# Data on Fermi velocity and density of states near the Fermi level for crystals of two elements

Calculations with AM05 in SIESTA 5.4.2 supplied the Fermi velocity and density of states near the Fermi level shown here for 10 crystals of two elements. Structures used here were relaxed beforehand with PBE. Mean atomic mass is not a calculated result but follows from the chemical formula.

```
crystal    structure  mean Fermi velocity (×10⁵ m/s)  DOS within 0.2 eV of the Fermi level (states/eV per atom)  mean atomic mass (u)
HfN        rock salt                            11.1                                                       0.30                  96.2
InSn            C2/m                            10.2                                                       0.46                 116.8
TaAs2         I4/mmm                             8.9                                                       0.46                 110.3
GePb     zinc blende                             7.7                                                       0.18                 139.9
TiN        rock salt                             7.2                                                       0.41                  30.9
LuAu       CsCl type                             7.1                                                       0.49                 186.0
TiSi            Cmmm                             4.3                                                       0.60                  38.0
TaNi2         I4/mmm                             4.0                                                       0.45                  99.4
Zr2Ag         I4/mmm                             4.0                                                       0.63                  96.8
ScPt3     Cu3Au type                             3.8                                                       0.72                 157.5
```

Fermi velocity and density of states near the Fermi level tend to move in opposite directions here: where the Fermi velocity is higher, the density of states near the Fermi level is usually lower. Consider InSn and TiN. Although the Fermi velocity of InSn is higher (10.2 ×10⁵ m/s against 7.2 ×10⁵ m/s), its density of states near the Fermi level is higher: 0.46 states/eV per atom against 0.41 states/eV per atom.